## The maximum atomic spin moment and maximum gap near the Fermi level of point defects in crystals that contain cadmium

The table below lists the maximum atomic spin moment and maximum gap near the Fermi level of 11 point defects in crystals that contain cadmium, all calculated with HSE06 in VASP 6.6.1. Before these calculations, the crystal structures had been relaxed with PBE.

| crystal | crystal structure | defect | max. spin moment of an atom (μB) | max. gap near the Fermi level (eV) |
|---|---|---|---|---|
| ZnCdTe2 | P3m1 | Bi-doped, cell of 36 atoms | 0.037 | 1.31 |
| CsCdF3 | R-3m | Sr-doped, +3% biaxial strain in the (111) plane, cell of 40 atoms | 0.053 | 4.61 |
| ZnCdTeSe | P3m1 | Cd-on-Te antisite, cell of 36 atoms | 0.106 | 1.24 |
| Al2CdTe4 | I-4 | Pb-doped, cell of 35 atoms | 0.124 | 1.14 |
| Cd3Te2Se | Imm2 | As-doped, cell of 30 atoms | 0.164 | 0.89 |
| Ga2CdTe4 | I-4 | Cd vacancy, cell of 34 atoms | 0.217 | 1.19 |
| Cs6ZnCdBr10 | I-42m | Cs interstitial, cell of 37 atoms | 0.269 | 2.70 |
| CdTe | wurtzite | 5.56% Bi, −3% biaxial strain in the (0001) plane | 0.339 | 0.59 |
| CdSnCl6 | – | Cl-on-Sn antisite, sheet, cell of 32 atoms | 0.361 | 1.29 |
| ZnCdO2 | P3m1 | Zn vacancy (site 2 of 2), cell of 31 atoms | 0.471 | 0.71 |
| CdF2 | fluorite | F interstitial, cell of 25 atoms | 0.649 | 3.81 |

A quick scan shows that the maximum gap near the Fermi level ranges from 0.59 eV for CdTe with 5.56% Bi up to 4.61 eV for Sr-doped CsCdF3. Next, look at maximum atomic spin moment against maximum gap near the Fermi level. Here the values do not follow any clear pattern.